This table gathers calculated formation energy and Debye temperature for 13 crystals of space group P-43m. The calculations were done in CP2K with PBE.

```
crystal	formation energy (eV/atom)	elastic Debye temperature (K)
SrLi3ScTe4	-1.019	138.28
SrLi3InTe4	-0.778	145.17
SrLi3GaTe4	-0.750	161.71
SrLi3AlTe4	-0.798	168.04
NbAg3S4	-0.506	186.02
Li3NbS4	-1.151	205.11
TiSi3Ge4	0.229	292.37
NbCu3S4	-0.631	302.57
SiGe7	0.014	361.94
Si3Ge4Sn	0.071	381.15
Al3InP4	-0.550	448.72
SiSn3C4	0.666	552.25
SnC7	1.344	1053.29
```

The formation energy spans from -1.151 eV/atom for Li3NbS4 to 1.344 eV/atom for SnC7. On the whole, the Debye temperature goes up with the formation energy: where the formation energy is higher, the Debye temperature tends to be higher too. Not every pair fits. TiSi3Ge4 has a formation energy of 0.229 eV/atom and Al3InP4 one of -0.550 eV/atom, so the formation energy of TiSi3Ge4 is higher, but the Debye temperature of TiSi3Ge4 is lower: 292.37 K, compared with 448.72 K for Al3InP4. The mean formation energy is 0.694 eV/atom for the 3 crystals that contain tin and -0.594 eV/atom for those that do not. Replacing one element by heavier members of its group, SrLi3AlTe4 -0.798 eV/atom, SrLi3GaTe4 -0.750 eV/atom, SrLi3InTe4 -0.778 eV/atom, does not shift the formation energy the same way at every step.